Each row of the table is one of 11 crystals that contain indium. The columns give the volume per atom and density. All entries were obtained with r2SCAN in GPAW.

```json
[
  {"crystal": "In2AsN", "structure": "P-4m2", "volume per atom (Å³)": 21.3, "density (g/cm³)": 6.2},
  {"crystal": "KInTeS", "structure": "Pmm2", "volume per atom (Å³)": 36.6, "density (g/cm³)": 3.6},
  {"crystal": "Al2In2SbAs2P", "structure": "Pm", "volume per atom (Å³)": 26.2, "density (g/cm³)": 4.6},
  {"crystal": "AlIn5As5P", "structure": "Pmm2", "volume per atom (Å³)": 26.9, "density (g/cm³)": 5.2},
  {"crystal": "GaInSb2", "structure": "P-4m2", "volume per atom (Å³)": 31.7, "density (g/cm³)": 5.6},
  {"crystal": "GaIn3As4", "structure": "P-43m", "volume per atom (Å³)": 26.9, "density (g/cm³)": 5.5},
  {"crystal": "InS", "structure": "rock salt", "volume per atom (Å³)": 22.3, "density (g/cm³)": 5.5},
  {"crystal": "Ga3InAs4", "structure": "P3m1", "volume per atom (Å³)": 24.2, "density (g/cm³)": 5.3},
  {"crystal": "AlGa2InAs4", "structure": "P-42m", "volume per atom (Å³)": 24.2, "density (g/cm³)": 5.0},
  {"crystal": "In3AuAs2Se2", "structure": "P-4m2", "volume per atom (Å³)": 28.1, "density (g/cm³)": 6.3},
  {"crystal": "In3As2P", "structure": "C2", "volume per atom (Å³)": 27.4, "density (g/cm³)": 5.3}
]
```

A crystal's volume per atom gives no clear hint of its density in this set. Mean atomic mass and volume per atom determine the density. Their quotient, in u per Å³, times 1.6605 yields the density in g/cm³.